## Computed minimum direct gap, electron affinity and ionisation energy for a set of films with (110) faces

For 11 films with (110) faces, the minimum direct gap, electron affinity and ionisation energy were calculated with r2SCAN, using VASP. The results are given in the table below. The structures used here come from an earlier relaxation with PBEsol.

| crystal | crystal structure | film | minimum direct gap (eV) | electron affinity (eV) | ionisation energy (eV) |
|---|---|---|---|---|---|
| CsRbPt3S4(110) | Fmm2 | 5.5 Å | 0.4 | 3.0 | 3.44 |
| ZnO(110) | rock salt | 9.1 Å | 0.5 | 4.8 | 5.26 |
| LiAsSe2(110) | C2/m | 5.4 Å | 0.5 | 4.8 | 5.26 |
| In2SbP(110) | – | 9 Å, P at the surface | 0.8 | 4.3 | 5.04 |
| Pb2TeS(110) | P4/mmm | 6.3 Å | 1.1 | 3.3 | 4.46 |
| CdTe(110) | zinc blende | 18.4 Å | 1.6 | 3.9 | 5.48 |
| InP(110) | – | 8 Å, P at the surface | 1.7 | 3.8 | 5.46 |
| Ba2PtH6(110) | Cmce | 5.4 Å | 2.4 | 1.4 | 3.81 |
| C(110) | diamond | 6.3 Å, H-capped | 2.7 | 0.7 | 3.35 |
| YbH2(110) | Pnma | 5.9 Å | 3.2 | 1.5 | 4.67 |
| NaBr(110) | rock salt | 4.2 Å | 4.7 | 1.8 | 6.50 |

In most cases, a larger minimum direct gap goes together with a smaller electron affinity. One exception: In2SbP(110) has a larger minimum direct gap than CsRbPt3S4(110) (0.8 eV against 0.4 eV), while the electron affinity of In2SbP(110) is larger (4.3 eV against 3.0 eV).